This table covers 13 crystals that contain scandium. It shows band gap, mean nearest-neighbour distance and effective hole mass. These were computed with r2SCAN, using VASP.

| crystal | structure | band gap (eV) | mean nearest-neighbour distance (Å) | hole mass (mₑ) |
|---|---|---|---|---|
| MgSc2S4 | spinel | 2.00 | 2.49 | 0.595 |
| YScInN3 | Cm | 1.42 | 2.29 | 0.483 |
| Y3Sc4N7 | Cm | 0.47 | 2.28 | 0.369 |
| ScGa2In3N6 | C2/m | 1.49 | 2.20 | 0.611 |
| Sc5AlInN7 | Cm | 1.17 | 2.19 | 0.619 |
| LaSc3Bi2O9 | Cm | 2.65 | 2.16 | 1.308 |
| Sc6AlGa2InN10 | Amm2 | 0.74 | 2.15 | 0.506 |
| Sc5InN6 | Cm | 1.51 | 2.15 | 0.457 |
| Sc5Al3N8 | C2/m | 0.89 | 2.14 | 0.438 |
| KMgScH6 | P-6m2 | 1.48 | 2.11 | 0.699 |
| Sc2AsPO8 | I-4m2 | 4.89 | 1.70 | 3.023 |
| YScB2O6 | R-3 | 5.17 | 1.54 | 1.685 |
| Sc2C3N6 | C2/m | 2.06 | 1.40 | 1.216 |

The band gap ranges from 0.47 eV for Y3Sc4N7 to 5.17 eV for YScB2O6. Sort the crystals by effective hole mass. The band gap then mostly rises along the list. So a larger effective hole mass tends to go with a larger band gap. Compare Sc5AlInN7 with Sc5InN6. Sc5AlInN7 has the larger effective hole mass: 0.619 mₑ against 0.457 mₑ. Its band gap is smaller, though: 1.17 eV against 1.51 eV. Consider the 3 crystals that contain oxygen. On average their band gap is 4.24 eV. The remaining crystals average 1.32 eV.